Calculated net spin moment per atom and density of states near the Fermi level for crystals of space group P-6m2

Calculated values of the net spin moment per atom and density of states near the Fermi level for 9 crystals of space group P-6m2 are collected in the table. The calculations used PBEsol in VASP. The mean atomic mass follows from the chemical formula alone and did not need any calculation. Not all of these crystals are necessarily possible to make, and some exist only on paper. Calculations like these cannot settle that question.

```
crystal     net moment per atom (μB)  mean atomic mass (u)  DOS within 0.2 eV of the Fermi level (states/eV per atom)
CoNiRu2                          0.2                  79.9                                                      1.085
La2CoP2Se                        0.5                  79.6                                                      0.971
CoCu6Pt                          0.2                  79.4                                                      0.848
Ni2Pd                            0.5                  74.6                                                      1.980
HfVNi6                           0.1                  72.7                                                      0.729
Mn2FeCoGe2                       0.9                  61.7                                                      0.726
Mn4AlGaC2                        0.8                  42.6                                                      0.630
Y2MnCoO6                         0.6                  38.8                                                      0.449
Y2MnFeO6                         0.8                  38.5                                                      0.305
```

On the whole, the net spin moment per atom is smaller where the mean atomic mass is higher. Compare La2CoP2Se with HfVNi6. The mean atomic mass of La2CoP2Se is higher (79.6 u against 72.7 u), while its net spin moment per atom is larger (0.5 μB against 0.1 μB).